## Table of volume per atom and density: crystals of four elements

The table gives volume per atom and density for 14 crystals of four elements, calculated with HSE12s in the unnamed code. The mean atomic masses are fixed by the formulas and were not calculated.

| crystal | volume per atom (Å³) | density (g/cm³) | mean atomic mass (u) |
|---|---|---|---|
| CdAu2SnTe4 (I-42m) | 33.20 | 7.10 | 142 |
| Cu4SiGeTe6 (Cm) | 26.85 | 5.77 | 93 |
| Mg2HfGeSe6 (R3) | 23.30 | 5.51 | 77 |
| Mg2GeSnSe6 (R3) | 23.24 | 5.10 | 71 |
| CaCuAuSn2 (P2/m) | 23.19 | 7.70 | 108 |
| Mg2SiGeSe6 (R3) | 21.56 | 4.80 | 62 |
| Cu3AsSe3S (R3m) | 20.89 | 5.31 | 67 |
| AlGaW2S8 (Cm) | 19.05 | 5.24 | 60 |
| Sr2CaRuO6 (I4/m) | 13.30 | 5.15 | 41 |
| BaYFe2O5 (P4/mmm) | 12.65 | 6.09 | 46 |
| SrYFe2O5 (P4/mmm) | 12.25 | 5.55 | 41 |
| Al4Co2RhRu (I4/mmm) | 12.03 | 7.41 | 54 |
| CaYFe2O5 (P4/mmm) | 12.01 | 4.93 | 36 |
| Ga4CN2O (I-42m) | 11.63 | 5.98 | 42 |

A higher mean atomic mass tends to go with a larger volume per atom, though not without exceptions. The tendency fails for Al4Co2RhRu and Sr2CaRuO6: mean atomic mass 54 u against 41 u, volume per atom 12.03 Å³ against 13.30 Å³. The crystal with the higher mean atomic mass, Al4Co2RhRu, has the smaller volume per atom. The volume per atom averages 12.37 Å³ among the 5 crystals that contain oxygen and 22.59 Å³ among the rest.

These calculations do not show whether all of these crystals can be made, and some exist only on paper.